Calculated densities of states near the Fermi level of crystals of four elements

Listed: 10 crystals of four elements, with their densities of states near the Fermi level from RPBE+D3 calculations in GPAW. Structures: relaxed with PBE before these calculations. Unlike the other columns, the mean atomic mass is not a result of the calculations but of the formula.

| crystal | structure | mean atomic mass (u) | DOS within 0.2 eV of the Fermi level (states/eV per atom) |
|---|---|---|---|
| Na2PbPN | P4/mmm | 59.63 | 1.043 |
| MgCuPBr | P4/mmm | 49.68 | 0.629 |
| MgCuPI | P4/mmm | 61.43 | 0.622 |
| La2AgAu4Pb | R-3m | 172.60 | 0.394 |
| Cu2PbPN | P4/mmm | 75.85 | 0.659 |
| Ga2SbAsN2 | I-4m2 | 60.69 | 0.290 |
| GaInAsN | P3m1 | 68.37 | 0.294 |
| Ga2InAsN2 | I-4m2 | 59.53 | 0.116 |
| Li2PbPN | P4/mmm | 53.21 | 0.509 |
| AlGa2AsN2 | I-4m2 | 44.89 | 0.066 |

No clear link between density of states near the Fermi level and mean atomic mass is visible here. Range of the density of states near the Fermi level: from 0.066 states/eV per atom for AlGa2AsN2 to 1.043 states/eV per atom for Na2PbPN. Of the crystals, 5 contain phosphorus. Their mean density of states near the Fermi level is 0.692 states/eV per atom, against 0.232 states/eV per atom for the others. It remains open from these calculations whether all of these crystals can be made. Some of them are known only on paper.